### A table of substitution energy and density of states near the Fermi level for point defects in crystals that contain lead

Listed in the table are the substitution energy and density of states near the Fermi level of 8 point defects in crystals that contain lead, computed with PBE using the GPAW code.

```
crystal     crystal structure                      defect  substitution energy (eV)  DOS within 0.4 eV of the Fermi level (states/eV per atom)
SiPb                 wurtzite  In-doped, cell of 36 atoms                     −0.29                                                        0.1
Si4Ge5Pb                I-4m2  As-doped, cell of 50 atoms                      0.49                                                        0.1
LiBe2GePb              P4/nmm  Si-doped, cell of 30 atoms                     −0.01                                                        0.2
GePb              zinc blende   C-doped, cell of 32 atoms                      2.92                                                        0.2
Si5Ge6Pb                 P3m1  Bi-doped, cell of 36 atoms                      1.26                                                        0.2
Li4GaAu2Pb                R3m  Sn-doped, cell of 32 atoms                     −0.46                                                        0.3
SrNb2PbO6              P4/mmm  Bi-doped, cell of 40 atoms                      2.03                                                        0.4
PdPb2                  I4/mcm  Sn-doped, cell of 24 atoms                     −0.19                                                        0.5
```

The density of states near the Fermi level and the substitution energy seem to vary independently in this set of crystals, with no clear pattern linking them. The mean density of states near the Fermi level is 0.1 states/eV per atom for the 3 crystals that contain silicon and 0.3 states/eV per atom for all other crystals in the table. The defect energies in this report are for neutral defects, with atoms exchanged with the pure elements.